**Computed values of gap between filled and empty levels and maximum atomic spin moment for point defects in crystals that contain oxygen**

This table presents the gap between filled and empty levels and maximum atomic spin moment of 7 point defects in crystals that contain oxygen. The values were computed with LDA using CP2K 2026.2. The underlying structures are those obtained from an earlier relaxation with r2SCAN.

<table>
<tr><th>crystal</th><th>crystal structure</th><th>defect</th><th>gap between filled and empty levels (eV)</th><th>max. spin moment of an atom (μB)</th></tr>
<tr><td>MgZnO2</td><td>P3m1</td><td>Zn vacancy, cell of 35 atoms</td><td>0.00</td><td>0.331</td></tr>
<tr><td>ScInO3</td><td>R3m</td><td>Sc vacancy, cell of 34 atoms</td><td>0.00</td><td>0.681</td></tr>
<tr><td>In2O3</td><td>R-3c</td><td>8.33% N</td><td>0.08</td><td>0.821</td></tr>
<tr><td>Ga2O3</td><td>R-3c</td><td>8.33% As</td><td>0.09</td><td>0.649</td></tr>
<tr><td>MgZrTiO5</td><td>Amm2</td><td>10% N</td><td>0.11</td><td>0.801</td></tr>
<tr><td>ScAlO3</td><td>R3c</td><td>Sn-doped, cell of 40 atoms</td><td>0.18</td><td>0.564</td></tr>
<tr><td>Rb2MoO4</td><td>C2/m</td><td>Cl-doped, cell of 28 atoms</td><td>0.53</td><td>0.751</td></tr>
</table>

The values of the gap between filled and empty levels and the maximum atomic spin moment vary independently of each other in this table, as far as can be seen.